**Survey of mean nearest-neighbour distance and density across crystals that contain carbon**

The following 8 crystals that contain carbon were calculated with SevenNet-l3i5. The program was SevenNet. The table shows their mean nearest-neighbour distance and density.

| crystal | structure | mean nearest-neighbour distance (Å) | density (g/cm³) |
|---|---|---|---|
| TiMoC2 | Pmm2 | 2.1763 | 6.792 |
| Ti3WC4 | R-3m | 2.1689 | 7.590 |
| RuMoCN | P3m1 | 2.1132 | 8.755 |
| TaWMo2C4 | P-6m2 | 2.1050 | 10.061 |
| Ti3CrCN3 | Cm | 2.0635 | 5.414 |
| Cr2CN | P-6m2 | 2.0220 | 6.394 |
| Si3C | Pm | 1.9587 | 2.617 |
| SiC | Pnnm | 1.7728 | 3.026 |

A trend is visible. Crystals with a larger mean nearest-neighbour distance mostly show a higher density. Compare TiMoC2 and TaWMo2C4. The mean nearest-neighbour distance of TiMoC2 is larger, at 2.1763 Å against 2.1050 Å. Yet its density is lower: 6.792 g/cm³ against 10.061 g/cm³. Consider the 3 crystals that contain molybdenum. Their mean density is 8.536 g/cm³. The remaining crystals average 5.008 g/cm³. The density spans a range from 2.617 g/cm³ for Si3C to 10.061 g/cm³ for TaWMo2C4.